## Calculated mean nearest-neighbour distance and density of states near the Fermi level of films that contain ruthenium

The following table contains mean nearest-neighbour distance and density of states near the Fermi level for 15 films that contain ruthenium. The values were calculated with VASP 6.6.1 at the PBEsol level.

\begin{tabular}{lrrrr}
\hline
crystal & crystal structure & film & mean nearest-neighbour distance (Å) & DOS within 0.2 eV of the Fermi level (states/eV per atom) \\
\hline
AlCoRu(001) & Cmcm & 4.2 Å & 2.424 & 1.4 \\
TiCuRu(001) & – & 9 Å, Ru at the surface & 2.487 & 0.8 \\
IrRuO4(100) & P-42\_1m & 8.9 Å & 1.927 & 0.8 \\
AgRu3(110) & P4/mmm & 3.8 Å & 2.543 & 1.8 \\
Ru2Si(001) & Pnma & 3.7 Å & 2.388 & 0.8 \\
Ir2Ru3O10(001) & – & 8 Å, Ir at the surface & 1.902 & 0.9 \\
AlRu(110) & CsCl type & 8.5 Å & 2.565 & 0.9 \\
HfRu(110) & CsCl type & 18.1 Å & 2.727 & 0.4 \\
NiRu(110) & P4/mmm & 7.3 Å & 2.476 & 1.7 \\
Fe2Ni3Ru(110) & P4/mmm & 3.5 Å & 2.374 & 1.3 \\
Al6Co2RhRu3(100) & P2/m & 6.2 Å & 2.492 & 0.9 \\
V2RuMo(110) & Heusler & 6.4 Å & 2.534 & 0.8 \\
SrHfRu4Si4(010) & C2/m & 4.1 Å & 2.418 & 0.8 \\
CoRuSi2(110) & P4/mmm & 8.1 Å & 2.356 & 0.4 \\
RuO2(100) & – & 9 Å, O at the surface & 1.911 & 0.5 \\
\hline
\end{tabular}

The largest mean nearest-neighbour distance in the table is found for HfRu(110) (2.727 Å), the smallest for Ir2Ru3O10(001) (1.902 Å). The density of states near the Fermi level and the mean nearest-neighbour distance do not appear to be related in any clear way here.